Minimum direct gap and electron affinity of films that contain sulfur

The table below lists 14 films that contain sulfur. For each crystal it gives the minimum direct gap and electron affinity. All values were calculated with PBE0@PBE in GPAW. Keep in mind how the structures were prepared. They were relaxed earlier with PBEsol.

| crystal | crystal structure | film | minimum direct gap (eV) | electron affinity (eV) |
|---|---|---|---|---|
| Mg2Zn2SeS3(11-20) | P3m1 | 5.9 Å | 4.48 | 2.620 |
| KLiZnS2(100) | I-4m2 | 5.9 Å | 3.13 | 2.566 |
| Ge3TeSeS(11-20) | P3m1 | 5.9 Å | 1.85 | 3.719 |
| MgS(10-10) | P6_3mc | 3.5 Å | 5.36 | 1.998 |
| Be2CdHgS4(11-20) | P3m1 | 5.6 Å | 3.76 | 3.249 |
| NaS(10-10) | P-62m | 11.0 Å | 2.88 | 2.594 |
| BaCSNCl(010) | P2_1/m | 9.1 Å | 6.02 | 0.813 |
| Zn2SeS(010) | Cm | 5.8 Å | 4.30 | 2.803 |
| Li3PS4(100) | I-42m | 13.9 Å | 4.10 | 2.804 |
| ZnS(110) | zinc blende | 3.8 Å | 4.76 | 2.555 |
| CsCSN(100) | Pnma | 7.9 Å | 5.87 | 0.748 |
| CdS(110) | zinc blende | 8.3 Å | 3.34 | 3.695 |
| Ca2ZrSnS6(010) | P2_1/c | 3.5 Å | 2.83 | 3.446 |
| MgZn4S5(100) | I-4 | 8.6 Å | 3.55 | 3.632 |

Now compare the minimum direct gap with the electron affinity. Crystals with a larger minimum direct gap mostly have a smaller electron affinity. This is a tendency, not a strict rule. The trend has exceptions, and Be2CdHgS4(11-20) and NaS(10-10) are one example. Be2CdHgS4(11-20) has a larger minimum direct gap than NaS(10-10) (3.76 eV versus 2.88 eV). Still, the electron affinity of Be2CdHgS4(11-20) is larger (3.249 eV versus 2.594 eV). The same kind of exception appears with Li3PS4(100) and KLiZnS2(100). With 4.10 eV, Li3PS4(100) has the larger minimum direct gap of the two, since KLiZnS2(100) has 3.13 eV. Its electron affinity, however, is larger. It is 2.804 eV for Li3PS4(100) and 2.566 eV for KLiZnS2(100). Which crystal has the largest electron affinity? The answer is Ge3TeSeS(11-20), with 3.719 eV. The smallest electron affinity is found for CsCSN(100), with 0.748 eV.